The following table gives lattice parameters a for 9 crystals of space group P3m1 that contain carbon. These are calculated values, obtained with VASP at the rev-vdW-DF2 level. The mean atomic mass column comes from the formula alone and involves no calculation.

```json
[
  {"crystal": "Si2Ge3C3", "mean atomic mass (u)": 38.8, "a (Å)": 3.082},
  {"crystal": "HfSi2C3", "mean atomic mass (u)": 45.1, "a (Å)": 2.900},
  {"crystal": "Si3Ge2Sn2C3", "mean atomic mass (u)": 50.3, "a (Å)": 3.318},
  {"crystal": "Si2Sn3C3", "mean atomic mass (u)": 56.0, "a (Å)": 3.215},
  {"crystal": "GeSn2C3", "mean atomic mass (u)": 57.7, "a (Å)": 3.052},
  {"crystal": "BaSnCO", "mean atomic mass (u)": 71.0, "a (Å)": 3.806},
  {"crystal": "Si2Pb3C3", "mean atomic mass (u)": 89.2, "a (Å)": 3.265},
  {"crystal": "TiSnPbC", "mean atomic mass (u)": 96.4, "a (Å)": 3.431},
  {"crystal": "Hf4Ge3Sn2C3", "mean atomic mass (u)": 100.4, "a (Å)": 3.377}
]
```

The lattice parameter a ranges from 2.900 Å for HfSi2C3 to 3.806 Å for BaSnCO. The data suggest that the lattice parameter a is generally larger for crystals with a higher mean atomic mass. Compare GeSn2C3 with Si3Ge2Sn2C3: mean atomic mass 57.7 u against 50.3 u, lattice parameter a 3.052 Å against 3.318 Å. Here the higher mean atomic mass comes with a smaller lattice parameter a, contrary to the tendency.